Mean nearest-neighbour distance and work function for a set of sheets that contain tellurium

The table lists mean nearest-neighbour distance and work function for 9 sheets that contain tellurium. All values were obtained from r2SCAN+D3(BJ) calculations in VASP 6.6.1.

<table>
<tr><th>crystal</th><th>form</th><th>mean nearest-neighbour distance (Å)</th><th>work function (eV)</th></tr>
<tr><td>InSbTe3</td><td>2 layers</td><td>2.963</td><td>5.24</td></tr>
<tr><td>In2Te3</td><td>2 layers</td><td>2.925</td><td>5.50</td></tr>
<tr><td>ZrSnTe4</td><td>2 layers</td><td>2.910</td><td>5.44</td></tr>
<tr><td>HfTe2</td><td>3 layers</td><td>2.879</td><td>4.82</td></tr>
<tr><td>HfTaTe4</td><td>4 layers</td><td>2.818</td><td>4.57</td></tr>
<tr><td>SnTeS</td><td>4 layers</td><td>2.728</td><td>5.03</td></tr>
<tr><td>PtTe</td><td>4 layers</td><td>2.596</td><td>4.69</td></tr>
<tr><td>Ti2PTe2</td><td>parallel, Te over Te</td><td>2.592</td><td>5.01</td></tr>
<tr><td>CuTe</td><td>4 layers</td><td>2.584</td><td>4.67</td></tr>
</table>

Where the work function is larger, the mean nearest-neighbour distance is usually larger too. This does not hold for Ti2PTe2 and HfTaTe4: Ti2PTe2 has the larger work function (5.01 eV against 4.57 eV), but its mean nearest-neighbour distance is smaller (2.592 Å against 2.818 Å). Across the set, work function spans 4.57 eV (HfTaTe4) to 5.50 eV (In2Te3).